Listed here are 7 films with (110) faces with their work function and mean nearest-neighbour distance, all calculated at the vdW-DF-C09 level using SIESTA 5.4.2.

```
crystal,crystal structure,film,work function (eV),mean nearest-neighbour distance (Å)
MoSi2(110),I4/mmm,13.5 Å,4.179,2.56
Li2CdAg(110),–,"9 Å, Ag at the surface",3.415,2.76
Li4Cd2AgHg(110),–,"9 Å, Hg at the surface",3.290,2.81
LiBi(110),P4/mmm,21.3 Å,3.651,3.12
InNi2Sn(110),Heusler,6.7 Å,4.382,2.65
TiAlAg2(110),–,"8 Å, Ti at the surface",4.091,2.74
V(110),bcc,4.2 Å,4.288,2.39
```

Crystals with a larger mean nearest-neighbour distance tend to have a smaller work function. One exception is LiBi(110), whose mean nearest-neighbour distance of 3.12 Å is larger than the 2.76 Å of Li2CdAg(110), whilst its work function, 3.651 eV, is larger than 3.415 eV. Of these crystals, InNi2Sn(110) has the largest work function, at 4.382 eV, whilst Li4Cd2AgHg(110) has the smallest work function, at 3.290 eV.